### Worked example: estimated Vickers hardness and transverse speed of sound of crystals that contain gallium

We begin with a table of 18 crystals that contain gallium, giving the estimated Vickers hardness and transverse speed of sound of each as calculated with GFN1-xTB in the program tblite.

```
crystal       structure  estimated Vickers hardness (GPa)  transverse speed of sound (km/s)
Ga3AlAs4          P-43m                               3.8                             2.286
Al2Ga2SbAs2P       Ama2                               3.9                             2.423
Ga7SbAs5P           R3m                               4.0                             2.330
Ga4InAs5            I-4                               4.1                             2.261
Al4Ga2SbAs4P       C222                               4.2                             2.546
AlGa5As4P2         Pmm2                               4.2                             2.510
Ga5SbAs4             Cm                               4.2                             2.334
AlGa2As3          I-4m2                               4.3                             2.481
Ga4InAs4P           I-4                               4.4                             2.402
AlGa5As6             R3                               4.4                             2.458
Ga3In3AsP5           Cm                               4.4                             2.556
AlGa5As5N            Pm                               4.5                             2.471
Al7Ga2As6P3          Cm                               4.6                             2.887
Al3GaAs3P           R3m                               4.7                             2.852
AlGa3SbP3           R3m                               4.7                             2.798
Ga3InAs2P2           Pm                               4.8                             2.585
GaInP2              R3m                               4.9                             2.769
Al5GaAs3P3         Pmm2                               5.0                             3.164
```

The transverse speed of sound is highest for Al5GaAs3P3 (3.164 km/s) and lowest for Ga4InAs5 (2.261 km/s). As a general tendency, where the estimated Vickers hardness is higher, the transverse speed of sound is higher too. This does not hold for every pair. Although the estimated Vickers hardness of Ga4InAs4P (4.4 GPa) is higher than that of Al4Ga2SbAs4P (4.2 GPa), the transverse speed of sound of Ga4InAs4P is lower: 2.402 km/s against 2.546 km/s.

Calculations of this sort leave open whether all of these crystals can be made. Some of them exist only on paper.